Using Quantum ESPRESSO, the refractive index and density were calculated at the PBE+D3(BJ) level for 18 crystals that contain iodine, and the values are summarised in the following table.

```
crystal    structure  long-wavelength refractive index  density (g/cm³)
CsI        rock salt                             1.673             3.78
NaI         P6_3/mmc                             1.691             3.14
BaI2       CdI2 type                             1.870             4.32
NaI             Cmmm                             1.888             3.76
MgI2       CdI2 type                             2.094             4.59
BaI2            Pnma                             2.113             5.26
BaI2           P-62m                             2.130             5.31
SrHI          P4/nmm                             2.134             4.80
LuIO          P4/nmm                             2.232             8.02
InSbI3Cl3         P3                             2.259             4.37
CdI2            R-3m                             2.310             5.70
CdI2          P6_3mc                             2.341             5.71
BiSbI3Cl3         P3                             2.356             4.71
PbI2       CdI2 type                             2.516             6.15
BiI3           P-31m                             2.616             5.80
AuI         P4_2/ncm                             2.761             8.60
SbI3           P-31m                             2.779             5.16
SbAsI6            R3                             2.856             5.20
```

Of the crystals considered, AuI has the highest density, at 8.60 g/cm³, whereas NaI (P6_3/mmc), at 3.14 g/cm³, has the lowest. A higher density is, on the whole, accompanied by a higher refractive index. The comparison of LuIO with SbI3 runs counter to this trend. Although LuIO has the higher density of the two (8.02 g/cm³ against 5.16 g/cm³), its refractive index is lower (2.232 against 2.779). With densities of 5.26 g/cm³ and 5.20 g/cm³, BaI2 (Pnma) and SbAsI6 are nearly matched, but the refractive index of BaI2 (Pnma) is 2.113 and that of SbAsI6 is 2.856.